**Aluminium-doped crystals: change in volume per atom, distance to the site's neighbours, substitution energy and density of states near the Fermi level**

Here we have 8 aluminium-doped crystals, and the table gives their change in volume per atom, distance to the site's neighbours, substitution energy and density of states near the Fermi level as we calculate them with r2SCAN+D3(BJ) in the unnamed plane-wave code.

```
crystal     crystal structure                                                               defect  change in volume (%)  mean distance to neighbours (Å)  substitution energy (eV)  DOS within 0.4 eV of the Fermi level (states/eV per atom)
Nb3In                   Pm-3n                                           Al-doped, cell of 32 atoms                -0.773                           2.8732                     -0.69                                                        1.2
Ti2SiGe                  Pmmm  Al-doped, −1.2% biaxial strain in the (100) plane, cell of 32 atoms                 0.387                           2.7445                      0.11                                                        0.6
TiTe2               CdI2 type                                           Al-doped, cell of 27 atoms                 0.924                           2.7630                      1.74                                                        0.4
Nb2GaC               P6_3/mmc                                           Al-doped, cell of 32 atoms                 0.063                           2.9693                      0.12                                                        0.4
Mg2Ga3Ru                 R-3m                                           Al-doped, cell of 24 atoms                 0.029                           2.7966                     -0.09                                                        0.4
ZrSnTe4                 P-3m1                                           Al-doped, cell of 24 atoms                -1.875                           2.8006                     -0.51                                                        0.3
Ru2B3                P6_3/mmc                                           Al-doped, cell of 40 atoms                 2.408                           2.3147                      1.57                                                        0.2
Nb2PdSe2S4               C2/m                                           Al-doped, cell of 45 atoms                 0.530                           2.3739                     -0.59                                                        0.2
```

If we compare any two crystals, the one with the larger distance to the site's neighbours most often has the smaller change in volume per atom. Al-doped Nb2GaC breaks this: its distance to the site's neighbours is 2.9693 Å against 2.8006 Å for Al-doped ZrSnTe4, so it has the larger distance to the site's neighbours, yet its change in volume per atom of 0.063 % is larger than the -1.875 % of Al-doped ZrSnTe4. For Al-doped Mg2Ga3Ru we find a distance to the site's neighbours of 2.7966 Å and a change in volume per atom of 0.029 %. For Al-doped ZrSnTe4 the distance to the site's neighbours is about the same, 2.8006 Å, but the change in volume per atom is clearly different, -1.875 %.

The defects are neutral, and their energies are for atoms exchanged with the pure elements.